Calculated values of the volume per atom and density are presented for 10 crystals of space group Pmm2. The calculations were carried out with CP2K at the rev-vdW-DF2 level. The mean atomic mass requires no calculation, as it is fixed by the chemical formula. The synthesisability of all these crystals cannot be assessed from such calculations, and certain of them are known only as hypothetical structures.

| crystal | volume per atom (Å³) | density (g/cm³) | mean atomic mass (u) |
|---|---|---|---|
| ZrW3Se8 | 21.9 | 8.035 | 106.2 |
| HfSiC2 | 12.4 | 7.692 | 57.6 |
| TiNb2MoSe8 | 22.0 | 6.054 | 80.1 |
| V2ReWS8 | 17.4 | 5.794 | 60.7 |
| Ti2ReWS8 | 18.3 | 5.455 | 60.2 |
| Mo2SeS3 | 18.9 | 5.380 | 61.2 |
| ZrSiC2 | 12.6 | 4.709 | 35.8 |
| AlGaSbAs | 26.8 | 4.541 | 73.3 |
| AlGaSbP | 25.1 | 4.124 | 62.4 |
| TiSiC2 | 11.3 | 3.666 | 25.0 |

Across the table, the volume per atom spans from 11.3 Å³ in TiSiC2 up to 26.8 Å³ in AlGaSbAs. In broad terms, the mean atomic mass tends to be higher where the volume per atom is larger.

One exception is AlGaSbAs relative to ZrW3Se8. The volume per atom is 26.8 Å³ for AlGaSbAs and 21.9 Å³ for ZrW3Se8, but the mean atomic mass of AlGaSbAs, 73.3 u, is lower than the 106.2 u of ZrW3Se8. No steady trend in the volume per atom is found for TiSiC2 11.3 Å³, ZrSiC2 12.6 Å³, HfSiC2 12.4 Å³, whose members differ by one element from the same group.